## Crystals of space group I4/mmm that contain oxygen: density, net spin moment per atom and volume per atom

This table covers 15 crystals of space group I4/mmm that contain oxygen. It gives their density, net spin moment per atom and volume per atom, calculated with PBE. The program was VASP. Unlike the other columns, the mean atomic mass follows from the formula.

| crystal | density (g/cm³) | net moment per atom (μB) | volume per atom (Å³) | mean atomic mass (u) |
|---|---|---|---|---|
| Ce2CoO4 | 7.5 | 0.414 | 12.76 | 57.6 |
| Sr4Ti2NbSnO12 | 5.4 | 0.029 | 12.99 | 42.5 |
| Sr2FeO4 | 5.3 | 0.472 | 13.29 | 42.2 |
| Gd2CuO4 | 8.0 | 1.987 | 13.09 | 63.1 |
| La4Ni3O8 | 6.9 | 0.109 | 13.81 | 57.3 |
| Sr4V3O10 | 5.3 | 0.038 | 12.31 | 39.0 |
| La2CoO4 | 7.1 | 0.227 | 13.40 | 57.2 |
| Ba2Ti2Co2As4O | 6.1 | 0.107 | 20.06 | 73.1 |
| Sr3Fe2O6 | 5.1 | 0.783 | 13.94 | 42.8 |
| MgTi2O4 | 3.9 | 0.285 | 11.13 | 26.3 |
| Ba3Ru2O7 | 6.8 | 0.348 | 14.83 | 60.5 |
| CrCd2O4 | 6.8 | 0.277 | 11.93 | 48.7 |
| Mn2CuO3 | 5.9 | 1.502 | 10.35 | 36.9 |
| Co2CuO3 | 6.4 | 0.947 | 9.85 | 38.2 |
| Eu2CuO4 | 7.7 | 1.700 | 13.25 | 61.6 |

Of all entries, Ba2Ti2Co2As4O has the largest volume per atom: 20.06 Å³. At the other end is Co2CuO3, with 9.85 Å³. The volume per atom and the mean atomic mass tend to rise together. A larger volume per atom usually comes with a higher mean atomic mass. Compare Sr3Fe2O6 and Gd2CuO4. The volume per atom of Sr3Fe2O6 is larger: 13.94 Å³ against 13.09 Å³. But its mean atomic mass is lower: 42.8 u against 63.1 u. The tendency also fails for Sr2FeO4 compared with Ce2CoO4. Sr2FeO4 has the larger volume per atom (13.29 Å³ against 12.76 Å³). Its mean atomic mass is nevertheless lower (42.2 u against 57.6 u). Sr2FeO4 and Eu2CuO4 have nearly the same volume per atom: 13.29 Å³ and 13.25 Å³. Their mean atomic mass differs clearly: 42.2 u and 61.6 u. For the 4 crystals that contain copper, the volume per atom averages 11.63 Å³. The remaining crystals average 13.68 Å³. With PBE, volumes usually come out slightly above measured values. Densities come out slightly below.